### Point defects in crystals that contain phosphorus: defect formation energy and gap between filled and empty levels

We run Quantum ESPRESSO 7.5 with PBEsol on 6 point defects in crystals that contain phosphorus and report their calculated defect formation energy and gap between filled and empty levels in the table.

| crystal | crystal structure | defect | defect formation energy (eV) | gap between filled and empty levels (eV) |
|---|---|---|---|---|
| Ga2AsP | Cmm2 | As-on-P antisite (site 2 of 2), cell of 32 atoms | 0.2 | 1.055 |
| Ga4As3P | P-43m | As-on-P antisite, cell of 32 atoms | 0.1 | 0.709 |
| In2AsP | I-42d | In-on-As antisite, cell of 32 atoms | 2.0 | 0.000 |
| Ga2InSb2P | Imm2 | Sb-on-Ga antisite (next to 2 P and 2 Sb), cell of 30 atoms | 1.1 | 0.264 |
| Al2Ga3P5 | R3m | P vacancy (site 2 of 5), cell of 29 atoms | 4.0 | 0.000 |
| InP | wurtzite | P vacancy, cell of 35 atoms | 2.4 | 0.000 |

A larger gap between filled and empty levels tends to go with a lower defect formation energy in this set. An exception is the As-on-P antisite in Ga2AsP, whose gap between filled and empty levels of 1.055 eV is larger than that of the As-on-P antisite in Ga4As3P (0.709 eV), while its defect formation energy, 0.2 eV, is higher than that of the As-on-P antisite in Ga4As3P, 0.1 eV. The energies given are for neutral defects and for exchange of atoms with the pure elements.